The table below lists bulk modulus, effective hole mass and mean nearest-neighbour distance for 16 crystals that contain phosphorus, all calculated with PBEsol in the unnamed plane-wave code.

```
crystal             bulk modulus (GPa)  hole mass (mₑ)  mean nearest-neighbour distance (Å)
AlGaIn4As4P2 (P1)                   64           0.072                                2.457
AlIn4As3P2 (I-4m2)                  63           0.076                                2.537
Al2Ga2SbAs2P (Cm)                   68           0.160                                2.432
Ga2AsP (P3m1)                       77           0.162                                2.388
AlGa2As2P (P3m1)                    75           0.165                                2.406
Ga5AsP4 (I-4)                       82           0.183                                2.363
NaZnP (P6_3mc)                      42           0.208                                2.490
Al2AsP (P-4m2)                      79           0.290                                2.399
Al3AsP2 (Cc)                        82           0.311                                2.382
Al3GaIn2P6 (P3m1)                   78           0.314                                2.392
Ru3OsP8 (C2/m)                     213           0.341                                2.272
B2PN (Cm)                          238           0.478                                1.682
FePI (Pmn2_1)                      104           0.545                                2.341
Na2Ag7P3 (C2/m)                     27           0.637                                2.429
CuAg2PS4 (I-4)                      76           0.808                                2.210
Sr3Si2P4 (C2/c)                     52           1.712                                2.508
```

Looking at the bulk modulus, B2PN sits at the top with 238 GPa, while Na2Ag7P3 is at the bottom with 27 GPa. There is a clear tendency in the table for a larger mean nearest-neighbour distance to come with a lower bulk modulus. Look at Al3AsP2 and CuAg2PS4 to see that the rule is not strict: Al3AsP2 has a larger mean nearest-neighbour distance (2.382 Å against 2.210 Å), but a higher bulk modulus (82 GPa against 76 GPa). Na2Ag7P3 and AlIn4As3P2 form one more exception. Although AlIn4As3P2 has the larger mean nearest-neighbour distance (2.537 Å, compared with 2.429 Å for Na2Ag7P3), the bulk modulus of AlIn4As3P2 is higher, at 63 GPa against 27 GPa.